Table: mean nearest-neighbour distance and density of crystals of space group Cmmm

For 15 crystals of space group Cmmm, the mean nearest-neighbour distance and density were calculated with vdW-DF-C09 using SIESTA 5.4.2. The results are tabulated below. Mean atomic masses were taken from the formulas, not from the calculations.

| crystal | mean nearest-neighbour distance (Å) | density (g/cm³) | mean atomic mass (u) |
|---|---|---|---|
| TaNbW4 | 2.73 | 17.103 | 168.20 |
| PtIr7 | 2.71 | 22.385 | 192.58 |
| TiNbGe2 | 2.61 | 7.291 | 71.51 |
| Al6Ni2CuPt3 | 2.59 | 9.480 | 77.34 |
| CuIr | 2.57 | 16.020 | 127.88 |
| CuRu | 2.56 | 10.616 | 82.31 |
| HfI2F2 | 2.33 | 5.096 | 94.06 |
| Ba2SrHf3O9 | 2.24 | 8.084 | 69.45 |
| Ba2SrNb3O9 | 2.20 | 6.450 | 52.33 |
| NbSO | 2.18 | 5.111 | 46.99 |
| TaSO | 2.17 | 8.382 | 76.34 |
| FeCoF4 | 1.99 | 4.537 | 31.80 |
| TiNbO4 | 1.98 | 5.122 | 34.13 |
| GeSnO4 | 1.95 | 6.339 | 42.56 |
| VGaO4 | 1.88 | 5.133 | 30.78 |

TaNbW4 came out with the largest mean nearest-neighbour distance (2.73 Å), while VGaO4 had the smallest mean nearest-neighbour distance (1.88 Å). The table showed a tendency for the mean nearest-neighbour distance to be larger in crystals whose mean atomic mass was higher. One case ran the other way: HfI2F2, with the higher mean atomic mass (94.06 u against 71.51 u for TiNbGe2), had a mean nearest-neighbour distance of 2.33 Å, smaller than the 2.61 Å of TiNbGe2.